Point defects in crystals that contain magnesium: distance to the site's neighbours and change in volume per atom

This entry holds the distance to the site's neighbours and change in volume per atom of 17 point defects in crystals that contain magnesium, as calculated with PET-OMAD-S in UPET.

```
crystal     crystal structure                      defect  mean distance to neighbours (Å)  change in volume (%)
Sr4LiMg                  I422  Cu-doped, cell of 24 atoms                             3.46                  −2.2
Mg5In                   P-62m  Sn-doped, cell of 36 atoms                             3.16                   0.2
CaMg3                   Fm-3m  Cd-doped, cell of 32 atoms                             3.15                  −1.0
Mg3Te2Se                 C2/m                      25% Cl                             2.98                   1.1
Mg3Ag2Te4               P-43m  Bi-doped, cell of 36 atoms                             2.84                   0.3
Mg2Zn2AgAu              P-6m2  Cd-doped, cell of 36 atoms                             2.70                   1.3
CaMgAsBr                 Pmm2   P-doped, cell of 32 atoms                             2.58                  −0.4
Mg3ZnTe2S2               Cmm2  Se-doped, cell of 32 atoms                             2.57                   0.9
BaMg2P2                 P-3m1  Cu-doped, cell of 30 atoms                             2.53                  −1.6
MgHgTeSe                 Pmm2                       25% P                             2.47                  −4.5
MgCdTeS                   R3m  Ga-doped, cell of 28 atoms                             2.45                  −0.6
MgSnAsP            I2_12_12_1  Ga-doped, cell of 32 atoms                             2.41                  −1.4
MgZnO2                   C2/m  Cl-doped, cell of 36 atoms                             2.37                   5.2
Mg2ZnCdO4                P4mm  Sb-doped, cell of 32 atoms                             2.31                   3.9
Mg4SiSnO8               F-43m  Ga-doped, cell of 28 atoms                             2.05                   1.2
MgBi2O6              P4_2/mnm  Ti-doped, cell of 36 atoms                             1.98                  −2.1
MgNi3C                  Pm-3m   B-doped, cell of 40 atoms                             1.93                   0.5
```

Change in volume per atom and distance to the site's neighbours do not appear to be connected in any clear way here. The distance to the site's neighbours is largest for Cu-doped Sr4LiMg, with 3.46 Å, and smallest for B-doped MgNi3C, with 1.93 Å. For the 4 entries that contain oxygen, the mean distance to the site's neighbours is 2.18 Å. The remaining entries give 2.71 Å.